### Table of density of states near the Fermi level and work function for films with (11-20) faces

What follows are calculated density of states near the Fermi level and work function for 10 films with (11-20) faces. I did the calculations in VASP at the LDA level. The structures themselves come from an earlier relaxation with PBE.

| crystal | crystal structure | film | DOS within 0.2 eV of the Fermi level (states/eV per atom) | work function (eV) |
|---|---|---|---|---|
| Y2C(11-20) | R-3m | 5.4 Å | 1.21 | 3.1 |
| TiAl(11-20) | WC type | 5.8 Å | 0.78 | 3.7 |
| TaNbC(11-20) | P3m1 | 4.7 Å | 0.85 | 3.8 |
| ZrTiN2(11-20) | P-6m2 | 9.2 Å | 0.53 | 3.8 |
| Bi(11-20) | R-3m | 4.6 Å | 0.35 | 4.3 |
| Nb3W2Mo(11-20) | P3m1 | 9.1 Å | 0.89 | 4.8 |
| Al3NiPt(11-20) | P3m1 | 6.2 Å | 0.40 | 4.8 |
| MoP(11-20) | WC type | 9.7 Å | 0.92 | 4.8 |
| CoSi2(11-20) | CdI2 type | 5.6 Å | 0.84 | 4.9 |
| NiPdTeSe(11-20) | P3m1 | 7.9 Å | 0.61 | 5.0 |

I get the largest work function for NiPdTeSe(11-20) (5.0 eV) and the smallest work function for Y2C(11-20) (3.1 eV). I can't find any clear relation between density of states near the Fermi level and work function in this table. With a density of states near the Fermi level of 0.85 states/eV per atom, TaNbC(11-20) is close to CoSi2(11-20) at 0.84 states/eV per atom. Their work functions, though, are 3.8 eV and 4.9 eV.